The following table contains the electron affinity, net spin moment per atom and ionisation energy of 10 films that contain oxygen. These values were obtained by calculation with r2SCAN, run in the unnamed code. Prior to these calculations, PBEsol had been used to relax the crystal structures.

| crystal | crystal structure | film | electron affinity (eV) | net moment per atom (μB) | ionisation energy (eV) |
|---|---|---|---|---|---|
| TiNiO3(0001) | R-3 | 18.1 Å | 7.0 | 0.40 | 7.481 |
| NiWO4(001) | P2/c | 9.8 Å | 5.3 | 0.33 | 6.853 |
| GdGa2InO6(100) | – | 13 Å, Gd at the surface | 3.9 | 0.70 | 6.243 |
| TiCrO4(100) | Pmn2_1 | 5.8 Å | 5.5 | 0.33 | 6.110 |
| Zn2CuGeO4(110) | – | 8 Å, Ge at the surface | 4.6 | 0.12 | 5.607 |
| NbVO4(110) | I4_1md | 4.7 Å | 4.9 | 0.33 | 5.455 |
| Ti3O5(001) | Cmcm | 5.0 Å | 3.7 | 0.00 | 4.875 |
| Zn2CuPbO4(110) | – | 8 Å, Pb at the surface | 4.4 | 0.12 | 4.786 |
| SrNiO2(001) | Cmcm | 7.4 Å | 2.6 | 0.25 | 3.227 |
| Sr3Fe2O5(010) | Immm | 3.8 Å | 1.5 | 0.80 | 2.484 |

Across these crystals, the net spin moment per atom varied without any evident pattern with respect to the ionisation energy. No crystal in the table exceeded Sr3Fe2O5(010) in net spin moment per atom (0.80 μB), and none fell below Ti3O5(001) (0.00 μB).